Calculated here with LDA in SIESTA: lattice parameter a, band gap and density of 8 crystals of space group Pmm2 that contain oxygen, one row per crystal.

```
crystal    a (Å)  band gap (eV)  density (g/cm³)
Ta2O5       3.80          1.862             8.71
AlIrSb2O6   3.81          0.000             8.07
ScTaSn2O6   3.93          1.600             7.10
TaNbO5      3.81          1.602             6.20
ScAlSb2O6   3.68          0.793             5.59
Nb2O5       3.79          1.248             5.21
MgSiI2O2    3.45          0.000             5.10
V2O5        3.54          0.000             4.25
```

There is a general tendency for a higher density to come with a larger lattice parameter a. Not every pair follows the tendency. The density of Ta2O5 is higher than that of ScTaSn2O6 (8.71 g/cm³ versus 7.10 g/cm³), while its lattice parameter a of 3.80 Å is smaller than the 3.93 Å of ScTaSn2O6. With LDA, calculated band gaps tend to come out smaller than measured values. With LDA, expect volumes a little below measurement and densities a little above. Some of these crystals exist only on paper, and the calculations here do not show which of them can be made.